Change in volume per atom, distance to the site's neighbours and density of states near the Fermi level for point defects in crystals that contain sulfur

Covered here: 6 point defects in crystals that contain sulfur, each with its change in volume per atom, distance to the site's neighbours and density of states near the Fermi level as calculated by vdW-DF-cx in SIESTA.

| crystal | crystal structure | defect | change in volume (%) | mean distance to neighbours (Å) | DOS within 0.4 eV of the Fermi level (states/eV per atom) |
|---|---|---|---|---|---|
| TaS2 | CdI2 type | 25% Bi | 11.865 | 2.71 | 0.34 |
| GaAgSO | Pmm2 | 25% Cl | 0.988 | 2.60 | 0.14 |
| Pt5Se8S2 | P-3m1 | 12.5% Sb | 0.826 | 2.66 | 0.29 |
| NbWSe2S2 | P3m1 | 12.5% Cl | −0.517 | 2.55 | 0.30 |
| NbSn2S6 | P-3m1 | 12.5% In | −0.631 | 2.61 | 0.34 |
| TaMoS4 | P-6m2 | Re-doped, cell of 24 atoms | −1.673 | 2.41 | 0.43 |

- Among all entries, TaS2 with 25% Bi shows the largest change in volume per atom (11.865 %) and Re-doped TaMoS4 the smallest (−1.673 %).
- As a rule, though not always, the entries with a larger change in volume per atom also show a larger distance to the site's neighbours.
- For GaAgSO with 25% Cl (change in volume per atom 0.988 %, distance to the site's neighbours 2.60 Å) and Pt5Se8S2 with 12.5% Sb (change in volume per atom 0.826 %, distance to the site's neighbours 2.66 Å), the tendency fails: the larger change in volume per atom belongs to GaAgSO with 25% Cl, yet its distance to the site's neighbours is smaller.